Calculated band gap, volume per atom and density of crystals that contain iodine

We computed the band gap, volume per atom and density of 9 crystals that contain iodine at the r2SCAN level in VASP 6.6.1, and the table gathers the values. The mean atomic mass is not produced by the calculations but is fixed by the formula.

| crystal | structure | band gap (eV) | volume per atom (Å³) | mean atomic mass (u) | density (g/cm³) |
|---|---|---|---|---|---|
| V2I | P6/mmm | 0.0 | 17.6 | 76.3 | 7.21 |
| Rb2ICl | R-3m | 4.3 | 42.8 | 83.3 | 3.23 |
| Na2ICl | R-3m | 3.9 | 27.7 | 52.1 | 3.12 |
| CdI2 | CdI2 type | 2.8 | 38.2 | 122.1 | 5.31 |
| Na2IBr | R-3m | 4.1 | 29.9 | 63.2 | 3.51 |
| RbCdI3 | cubic perovskite | 0.2 | 42.1 | 115.7 | 4.56 |
| SrTlI3 | cubic perovskite | 2.9 | 51.5 | 134.5 | 4.34 |
| NaI | R-3m | 2.4 | 33.9 | 74.9 | 3.67 |
| K2ICl | R-3m | 4.4 | 37.4 | 60.1 | 2.67 |

Looking at the volume per atom, the largest value belongs to SrTlI3 (51.5 Å³) and the smallest to V2I (17.6 Å³). Crystals with a larger volume per atom mostly show a higher mean atomic mass too, although not every pair need follow this.

The trend does not hold for K2ICl and V2I. Although the volume per atom of K2ICl is larger (37.4 Å³ versus 17.6 Å³), its mean atomic mass (60.1 u) is lower than that of V2I (76.3 u). For Na2ICl 27.7 Å³, K2ICl 37.4 Å³, Rb2ICl 42.8 Å³, which differ only in one element taken further down the same group, each step brings an increase in the volume per atom.